Calculated density and mean nearest-neighbour distance for a set of crystals that contain vanadium

This screening covered 13 crystals that contain vanadium. Their density and mean nearest-neighbour distance were computed with PET-OMat-S in UPET and are collected in the table. The mean atomic mass column needs no calculation, since it is fixed by the formula of each crystal.

```
crystal            density (g/cm³)  mean nearest-neighbour distance (Å)  mean atomic mass (u)
Hf2VN3 (P-3m1)              11.504                                 2.19                    75
Ti2Ta2VN5 (P-6m2)            9.546                                 2.15                    58
V3Pb (P6_3/mmc)              9.078                                 2.58                    90
TaV2CrC4 (C2/m)              8.304                                 2.06                    48
VMoN2 (P6_3/mmc)             7.693                                 2.12                    44
VGe (P2_13)                  7.045                                 2.47                    62
SrCaTaVO6 (Pmmm)             5.913                                 2.14                    46
Ti2VCN2 (P3m1)               5.448                                 2.09                    31
V2Si3Ge (C2)                 5.381                                 2.49                    43
V3C2F (P-4m2)                4.940                                 2.13                    33
TaNb2VO10 (Amm2)             4.024                                 1.84                    41
VCrO4 (Cmcm)                 3.770                                 1.78                    28
TiVO4 (Cm)                   3.702                                 1.84                    27
```

On the whole, the larger the mean nearest-neighbour distance, the higher the mean atomic mass. Compare V2Si3Ge and Ti2Ta2VN5. The mean nearest-neighbour distance of V2Si3Ge (2.49 Å) is larger than that of Ti2Ta2VN5 (2.15 Å), but the mean atomic mass of V2Si3Ge (43 u) is lower than that of Ti2Ta2VN5 (58 u). The same kind of exception appears for V3C2F and TaV2CrC4. With 2.13 Å, V3C2F has a larger mean nearest-neighbour distance than TaV2CrC4, which has 2.06 Å. Even so, the mean atomic mass of V3C2F (33 u) is lower than that of TaV2CrC4 (48 u).

Some of the crystals considered here exist only on paper, and calculations like these do not show which of them can be made.